The table below lists the change in volume per atom, maximum gap near the Fermi level and distance to the site's neighbours of 9 point defects in crystals that contain cadmium, as calculated with PBE+D3 in SIESTA 5.4.2.

| crystal | crystal structure | defect | change in volume (%) | max. gap near the Fermi level (eV) | mean distance to neighbours (Å) |
|---|---|---|---|---|---|
| ZnCd2SeS2 | Imm2 | 25% In | 3.596 | 0.7 | 2.6401 |
| MgCdI2Br2 | Pmm2 | 25% Te | 2.210 | 1.8 | 2.8048 |
| Cd4SeS3 | P-43m | Cl-doped, cell of 32 atoms | 2.108 | 1.0 | 2.7927 |
| Cd5Te3Se2 | I-4m2 | 10% Sb | 1.719 | 0.2 | 3.0634 |
| Zn2CdS3 | I-4m2 | In-doped, cell of 30 atoms | 1.673 | 1.5 | 2.6290 |
| CsCdF3 | cubic perovskite | In-doped, cell of 40 atoms | 1.073 | 2.9 | 2.2331 |
| Cd3Te2Se | I-4m2 | 20% Cl | 0.901 | 0.6 | 2.7712 |
| Cd4Se3S | Cm | 8.33% As | -0.181 | 0.6 | 2.6036 |
| Zn2CdO3 | P3m1 | Ga-doped, cell of 36 atoms | -1.665 | 0.2 | 1.8921 |

Of the crystals in the table, Cd5Te3Se2 with 10% Sb has the largest distance to the site's neighbours, at 3.0634 Å, and Ga-doped Zn2CdO3 has the smallest, at 1.8921 Å. The data indicate that change in volume per atom and distance to the site's neighbours tend to increase together. A larger change in volume per atom is mostly accompanied by a larger distance to the site's neighbours. This does not hold for ZnCd2SeS2 with 25% In and Cd5Te3Se2 with 10% Sb. The change in volume per atom is 3.596 % for ZnCd2SeS2 with 25% In and 1.719 % for Cd5Te3Se2 with 10% Sb, whereas the distance to the site's neighbours is 2.6401 Å for ZnCd2SeS2 with 25% In and 3.0634 Å for Cd5Te3Se2 with 10% Sb, so that the distance to the site's neighbours of ZnCd2SeS2 with 25% In is smaller. The 5 crystals that contain selenium have a mean distance to the site's neighbours of 2.7742 Å, compared with 2.3897 Å for the remaining crystals.